Computed maximum atomic spin moment, degree of spin polarisation near the Fermi level and formation energy for crystals that contain copper

This table covers 6 crystals that contain copper. For each crystal it gives the maximum atomic spin moment, degree of spin polarisation near the Fermi level and formation energy. The values come from calculations with PBEsol in Quantum ESPRESSO.

| crystal | max. spin moment of an atom (μB) | degree of spin polarisation (%) | formation energy (eV/atom) |
|---|---|---|---|
| Mn2CuAgAs2 (P-4m2) | 3.136 | 23.9 | 0.11 |
| CoCu (P-3m1) | 1.683 | 40.6 | 0.06 |
| Co2Cu2Ag (R-3m) | 1.712 | 43.3 | 0.17 |
| FeNi2Cu (R3m) | 2.394 | 55.3 | 0.04 |
| Ca2MnCuO6 (P4/mmm) | 1.786 | 56.6 | −1.85 |
| CoNi2Cu2 (R-3m) | 1.743 | 64.6 | 0.01 |

The highest degree of spin polarisation near the Fermi level in the table belongs to CoNi2Cu2, at 64.6 %. The lowest belongs to Mn2CuAgAs2, at 23.9 %. As a rule, a higher degree of spin polarisation near the Fermi level goes with a lower formation energy in this table. The tendency does not hold for Co2Cu2Ag and Mn2CuAgAs2. The degree of spin polarisation near the Fermi level of Co2Cu2Ag is 43.3 %, that of Mn2CuAgAs2 is 23.9 %. The formation energy of Co2Cu2Ag is 0.17 eV/atom, that of Mn2CuAgAs2 is 0.11 eV/atom, so it is higher for Co2Cu2Ag.